**Computed bulk modulus, volume per atom and elastic constant C44 of crystals that contain aluminium**

PET-OMat-S calculations in UPET supplied the bulk modulus, volume per atom and elastic constant C44 of the 13 crystals that contain aluminium in the following table.

```
crystal     structure  bulk modulus (GPa)  volume per atom (Å³)  C44 (GPa)
NbAlRu2       Heusler              224.40                 14.87      110.2
Al3NiRhIr        P4mm              190.06                 13.11      114.9
MgAl4CoO8       F-43m              183.44                  9.76      131.9
MnAl2Ni3       P4/mmm              154.16                 12.09      109.2
Al2Fe          I4/mmm              140.46                 12.75      153.8
AlAu5           P-62m              127.36                 17.48        9.8
HfAl           P4/mmm              104.58                 18.80       95.1
MnAl4HgSe8      F-43m               63.51                 23.07       41.6
AlIn2SbP2        I4mm               56.13                 23.68       20.9
AlGaBiP          P3m1               48.34                 26.57       14.2
AlGa4Sb5          I-4               46.69                 30.07       37.9
La3AlB          Pm-3m               45.05                 29.54       17.1
Zn2AlAuTe4      I-42m               44.69                 30.20       26.6
```

Sorting the table by elastic constant C44 shows the volume per atom decreasing for the most part. An exception is AlGa4Sb5: its elastic constant C44 is higher than that of AlAu5 (37.9 GPa against 9.8 GPa), yet its volume per atom is larger (30.07 Å³ against 17.48 Å³). Al2Fe shows the highest elastic constant C44 in the table (153.8 GPa), AlAu5 the lowest (9.8 GPa).